Results on Debye temperature, lattice parameter b, Fermi velocity and shear modulus for crystals of space group Pmmm

The following table gives calculated values for 7 crystals of space group Pmmm. The Debye temperature, lattice parameter b, Fermi velocity and shear modulus were computed with PBEsol, and all runs were performed with VASP 6.6.1.

| crystal | elastic Debye temperature (K) | b (Å) | mean Fermi velocity (×10⁵ m/s) | shear modulus (GPa) |
|---|---|---|---|---|
| CoNiMo2 | 498.79 | 3.69 | 3.600 | 124.2 |
| FeCo2Pt | 409.61 | 3.52 | 2.949 | 101.4 |
| Co3Ag | 394.09 | 3.46 | 2.696 | 71.9 |
| NbCoRuMo | 393.30 | 3.85 | 4.496 | 82.9 |
| FeNiPt2 | 361.26 | 3.64 | 3.116 | 104.6 |
| Ta2CoNi | 280.79 | 3.63 | 3.972 | 57.9 |
| Ag3Pt | 242.40 | 4.04 | 7.780 | 44.5 |

The highest Fermi velocity in the table belongs to Ag3Pt (7.780 ×10⁵ m/s), the lowest to Co3Ag (2.696 ×10⁵ m/s). A higher Fermi velocity is, for the most part, accompanied by a larger lattice parameter b. This does not hold for Ta2CoNi and CoNiMo2. The Fermi velocity is 3.972 ×10⁵ m/s for Ta2CoNi and 3.600 ×10⁵ m/s for CoNiMo2, while the lattice parameter b is 3.63 Å and 3.69 Å, so the lattice parameter b of Ta2CoNi is smaller.